The table below gathers 10 films with (001) faces and gives their surface energy and mean nearest-neighbour distance, all calculated with MACE-MPA-0 in MACE 0.3.16.

```
crystal         crystal structure    film  surface energy (J/m²)  mean nearest-neighbour distance (Å)
TiO2(001)                    C2/m  12.5 Å                  0.350                                1.869
Ta2V(001)                    Fmmm   6.6 Å                  2.339                                2.614
InP(001)                rock salt   8.3 Å                  0.288                                2.715
W3Mo2Si10(001)               Fmmm  11.4 Å                  1.956                                2.550
WMo2Si6(001)                 C222   6.6 Å                  2.023                                2.556
W2MoSi6(001)                 C2/m  13.4 Å                  2.606                                2.536
MgTa2O6(001)             P4_2/mnm  18.4 Å                  1.768                                1.953
Nb5Sb4(001)                  I4/m   3.6 Å                  1.403                                2.755
LuBi(001)               rock salt   9.2 Å                  0.461                                3.048
HfSi2(001)                   Cmcm   5.5 Å                  1.866                                2.510
```

At one end of the range stands W2MoSi6(001), whose surface energy of 2.606 J/m² is the highest here. At the other end is InP(001), with 0.288 J/m². Knowing the surface energy of a crystal here says little about its mean nearest-neighbour distance, as the two do not follow each other in any clear way. The 4 crystals in the table that contain silicon have a mean surface energy of 2.113 J/m², compared with 1.101 J/m² for the rest.